Calculated formation energy and volume per atom of crystals of space group Cmmm

The table lists the formation energy and volume per atom of 7 crystals of space group Cmmm, as calculated with optB88-vdW in VASP.

| crystal | formation energy (eV/atom) | volume per atom (Å³) |
|---|---|---|
| AlWS4 | -0.765 | 19.206 |
| In3CoNi2 | -0.099 | 17.476 |
| AlWSe4 | -0.333 | 22.754 |
| LaNiPt4 | -0.739 | 18.143 |
| AlWSe2S2 | -0.575 | 20.887 |
| In3Ni2Cu | -0.130 | 17.973 |
| In3Ni2Ag | -0.092 | 19.302 |

The volume per atom ranges from 17.476 Å³ for In3CoNi2 to 22.754 Å³ for AlWSe4. Within this set, the volume per atom and the formation energy vary without a clear connection. The crystals LaNiPt4 and In3Ni2Cu have nearly the same volume per atom (18.143 Å³ and 17.973 Å³) but clearly different values of formation energy (-0.739 eV/atom and -0.130 eV/atom). The 3 crystals that contain tungsten have a mean volume per atom of 20.949 Å³, against 18.224 Å³ for the remaining crystals.